This table contains calculated values of the change in volume per atom, density of states near the Fermi level and distance to the site's neighbours for 7 point defects in crystals that contain oxygen. The calculations were made with PBEsol in the unnamed code.

\begin{tabular}{lrrrrr}
\hline
crystal & crystal structure & defect & change in volume (\%) & DOS within 0.4 eV of the Fermi level (states/eV per atom) & mean distance to neighbours (Å) \\
\hline
NbVO4 & Imm2 & 6.25\% N & -0.4 & 0.3 & 1.79 \\
NbO & Pm-3m & 4.17\% W & -0.3 & 0.4 & 2.07 \\
Ti2O3 & R-3c & 16.7\% F & 1.7 & 0.4 & 2.24 \\
LaCu7O12 & Im-3 & Pt-doped, cell of 40 atoms & 1.8 & 0.5 & 1.98 \\
Ca2CuO3 & Immm & In-doped, cell of 30 atoms & 3.4 & 0.2 & 2.05 \\
Sr2RuO4 & I4/mmm & 5\% Cl & 4.0 & 0.4 & 2.24 \\
TiO & P-62m & 5.56\% Pb & 4.9 & 0.2 & 2.37 \\
\hline
\end{tabular}

The largest change in volume per atom in the table is found for TiO with 5.56% Pb (4.9 %), the smallest for NbVO4 with 6.25% N (-0.4 %). A tendency is seen for the distance to the site's neighbours to be larger in crystals whose change in volume per atom is larger. This does not hold for Pt-doped LaCu7O12 and NbO with 4.17% W. The change in volume per atom of Pt-doped LaCu7O12 is larger, 1.8 % against -0.3 %, while its distance to the site's neighbours is smaller, 1.98 Å against 2.07 Å.